### Comparing ionisation energy, minimum direct gap and electron affinity among films with (110) faces

The following table gives calculated values for the ionisation energy, minimum direct gap and electron affinity of 11 films with (110) faces. The calculations were carried out in VASP with PW91. All structures had been relaxed beforehand, using PBEsol.

| crystal | crystal structure | film | ionisation energy (eV) | minimum direct gap (eV) | electron affinity (eV) |
|---|---|---|---|---|---|
| HfSiO4(110) | I4_1/amd | 11.6 Å | 7.97 | 4.62 | 3.35 |
| AlN(110) | – | 11 Å, Al at the surface | 5.63 | 2.77 | 3.03 |
| ZnCdTe2(110) | I-42d | 11.1 Å | 5.23 | 1.52 | 3.71 |
| CuBr(110) | zinc blende | 15.8 Å | 5.15 | 0.94 | 4.20 |
| InAlN2(110) | I-42d | 5.0 Å | 5.06 | 0.80 | 4.33 |
| SiGe(110) | zinc blende | 3.9 Å, H-capped | 5.05 | 2.17 | 2.88 |
| InAs(110) | zinc blende | 15.1 Å | 4.87 | 0.49 | 4.38 |
| TiTaO4(110) | I4_1md | 9.5 Å | 4.70 | 0.34 | 4.53 |
| Si3GeC2(110) | C222_1 | 9.1 Å | 4.70 | 0.73 | 4.26 |
| SrTe(110) | rock salt | 4.7 Å | 4.66 | 2.29 | 2.37 |
| Sc2Al5N7(110) | – | 11 Å, Sc at the surface | 3.46 | 1.68 | 1.90 |

When we compare electron affinity and minimum direct gap, we find that they tend to move in opposite directions: a larger electron affinity mostly goes with a smaller minimum direct gap. The tendency does not hold for every pair. Compare HfSiO4(110) and Sc2Al5N7(110): HfSiO4(110) has the larger electron affinity (3.35 eV against 1.90 eV), while its minimum direct gap is larger (4.62 eV against 1.68 eV). Of the crystals in the table, HfSiO4(110) has the largest minimum direct gap, 4.62 eV, and TiTaO4(110) has the smallest, 0.34 eV.